This memo covers 12 crystals of space group P4/mmm. Their transverse speed of sound, density and elastic constant C12 come from PBEsol calculations run in VASP and are given in the table that follows. Note for newcomers: the mean atomic mass column comes from the chemical formula, not from the calculations.

\begin{tabular}{lrrrr}
\hline
crystal & transverse speed of sound (km/s) & density (g/cm³) & mean atomic mass (u) & C12 (GPa) \\
\hline
TiNbN2 & 5.0 & 7.04 & 42.20 & 275.9 \\
NbMo5 & 3.4 & 10.12 & 95.44 & 167.3 \\
AlMo3 & 3.0 & 8.62 & 78.71 & 176.6 \\
Zr2PC & 4.4 & 6.06 & 56.36 & 144.4 \\
NaCaO2 & 3.4 & 2.96 & 23.77 & 74.6 \\
HfTeF2 & 2.6 & 6.20 & 86.02 & 11.1 \\
MgAl & 3.8 & 2.25 & 25.64 & 27.1 \\
TaNbMo2 & 2.8 & 11.86 & 116.44 & 159.7 \\
TiRu6W & 3.4 & 12.55 & 104.77 & 230.6 \\
TaNbSi2 & 2.8 & 8.26 & 82.51 & 198.6 \\
WMoO6 & 4.7 & 5.69 & 46.97 & 47.0 \\
Sn2Pb2TeSe2S & 1.9 & 7.17 & 121.18 & 57.7 \\
\hline
\end{tabular}

Of the crystals listed, TiNbN2 has the highest elastic constant C12 (275.9 GPa) and HfTeF2 has the lowest elastic constant C12 (11.1 GPa). In most rows, a higher elastic constant C12 is paired with a higher density. Treat this as a tendency, not a rule. TiNbN2 and TaNbMo2 go against this tendency. The elastic constant C12 of TiNbN2 (275.9 GPa) is higher than that of TaNbMo2 (159.7 GPa), yet its density (7.04 g/cm³) is lower than the density of TaNbMo2 (11.86 g/cm³). Group the rows into the 4 crystals that contain niobium and the rest. The first group has a mean elastic constant C12 of 200.4 GPa, the second a mean of 96.1 GPa.